**Crystals with the rock-salt structure that contain oxygen compared by band gaps**

The band gaps of 7 crystals with the rock-salt structure that contain oxygen were calculated with Quantum ESPRESSO 7.5 at the r2SCAN level and are collected in the table. The geometries used here come from an earlier relaxation with PBEsol. The mean atomic mass is not a calculated result but follows from the formula.

\begin{tabular}{lrr}
\hline
crystal & band gap (eV) & mean atomic mass (u) \\
\hline
CoO & 0.0 & 37.5 \\
CuO & 0.0 & 39.8 \\
BaO & 2.3 & 76.7 \\
SrO & 3.8 & 51.8 \\
CaO & 4.3 & 28.0 \\
MgO & 5.5 & 20.2 \\
BeO & 9.3 & 12.5 \\
\hline
\end{tabular}

The series BeO 9.3 eV, MgO 5.5 eV, CaO 4.3 eV, SrO 3.8 eV, BaO 2.3 eV changes one element down a group, and the band gap decreases each time. The band gap generally runs against the mean atomic mass: where one is higher, the other is usually smaller. Compare SrO and CoO: 51.8 u against 37.5 u for the mean atomic mass, but 3.8 eV against 0.0 eV for the band gap, so the band gap of SrO is larger despite its higher mean atomic mass.